In this exercise we examine 12 crystals of three elements. The table reports their elastic constant C12 and minimum optical phonon frequency, each calculated with PBE+D3(BJ) as implemented in the unnamed plane-wave code.

| crystal | structure | C12 (GPa) | min. optical phonon at Γ (cm⁻¹) |
|---|---|---|---|
| Re2TeSe3 | P-3m1 | -0.83 | 17.8 |
| Al3Ga5Se8 | P3m1 | 24.77 | 13.4 |
| AgSbI4 | P3m1 | 25.48 | 14.9 |
| Ti2SnS6 | P-3m1 | 31.53 | 27.6 |
| LiTi3S6 | P-3m1 | 32.57 | 39.0 |
| MoTeSe | P-6m2 | 35.06 | 30.9 |
| Ge2Se3S | P3m1 | 44.83 | 27.0 |
| PtSnS4 | P3m1 | 45.81 | 29.3 |
| Ni2TeSe | P4mm | 46.33 | 111.1 |
| CeSO | P3m1 | 59.54 | 25.4 |
| Zn2NCl | R3m | 65.28 | 72.4 |
| CuSnO2 | P4mm | 87.87 | 147.5 |

A general tendency may be observed here: the higher the minimum optical phonon frequency, the higher, as a rule, the elastic constant C12. Consider, as a counterexample, LiTi3S6 and CeSO. The minimum optical phonon frequency is 39.0 cm⁻¹ for LiTi3S6 and 25.4 cm⁻¹ for CeSO, whereas the elastic constant C12 is 32.57 GPa and 59.54 GPa, so the elastic constant C12 of LiTi3S6 is lower despite its higher minimum optical phonon frequency. Among these crystals, CuSnO2 has the highest minimum optical phonon frequency and Al3Ga5Se8 the lowest.